Computed effective hole mass, shear modulus, Debye temperature and electronic permittivity of crystals of three elements

For 13 crystals of three elements we compute the effective hole mass, shear modulus, Debye temperature and electronic permittivity with PBEsol in VASP. The table gives the values.

| crystal | structure | hole mass (mₑ) | shear modulus (GPa) | elastic Debye temperature (K) | electronic relative permittivity |
|---|---|---|---|---|---|
| K2NaN9 | C2/m | 2.361 | 4.8 | 213.52 | 2.3 |
| Cs4H3F | Pm-3m | 0.568 | 8.6 | 157.88 | 3.1 |
| CsAg2Br3 | Cmcm | 1.063 | 5.0 | 104.26 | 3.7 |
| RbInBr4 | P2_1/c | 2.549 | 6.7 | 129.74 | 3.8 |
| ZnSiO3 | R-3c | 1.666 | 41.5 | 466.42 | 3.9 |
| KLiTe | P6_3/mmc | 0.542 | 14.1 | 222.12 | 4.5 |
| Al4InN5 | R-3m | 0.643 | 178.2 | 910.19 | 6.0 |
| Cs2Pt3S4 | Fmmm | 1.229 | 9.7 | 133.56 | 6.3 |
| Be2TeSe | I-42d | 0.392 | 46.5 | 381.37 | 7.0 |
| LiGaTe2 | I-42d | 0.321 | 12.4 | 175.63 | 7.6 |
| NbCu3Se4 | P-43m | 0.579 | 24.8 | 246.60 | 7.8 |
| GaIn3S4 | Pm | 0.406 | 22.2 | 245.39 | 10.2 |
| B6Sb5As | Cm | 0.212 | 90.8 | 493.11 | 11.2 |

The Debye temperature spans from 104.26 K for CsAg2Br3 to 910.19 K for Al4InN5. The shear modulus and the Debye temperature tend to move together: where the shear modulus is higher, the Debye temperature is usually higher too. Cs2Pt3S4 departs from this tendency. Its shear modulus is higher than that of K2NaN9 (9.7 GPa against 4.8 GPa), but its Debye temperature is lower (133.56 K against 213.52 K).